Calculations with PBEsol in ABINIT gave the band gaps of 13 crystals that contain aluminium, which are collected in this table. The column of mean atomic mass was derived from the formulas alone.

| crystal | structure | mean atomic mass (u) | band gap (eV) |
|---|---|---|---|
| LaAl2Ag | P4/nmm | 75 | 0.0 |
| AlBSbN | Pmm2 | 43 | 0.0 |
| NbAlWC | P6_3mc | 79 | 0.0 |
| Al2SbP | P4/mmm | 52 | 0.0 |
| Al5Mo3 | P4/mmm | 53 | 0.0 |
| AlGaIn2N4 | P3m1 | 48 | 0.6 |
| Al4InBN6 | P3m1 | 26 | 1.2 |
| Al4GaAs5 | I-4 | 55 | 1.3 |
| AlGa3P4 | R3m | 45 | 1.4 |
| AlGa5N6 | Cm | 38 | 2.2 |
| LuYAl2O6 | P4/mmm | 41 | 2.9 |
| NaLiAl2O4 | C222_1 | 18 | 4.1 |
| YAlSi2O7 | C2 | 26 | 4.9 |

Crystals with a higher mean atomic mass mostly had a smaller band gap. One counterexample was Al4GaAs5, whose mean atomic mass of 55 u was higher than that of AlBSbN, at 43 u. Its band gap, 1.3 eV, was nevertheless larger than the 0.0 eV found for AlBSbN. Splitting the table into the 3 crystals that contain oxygen and the rest gave mean band gaps of 4.0 eV and 0.7 eV.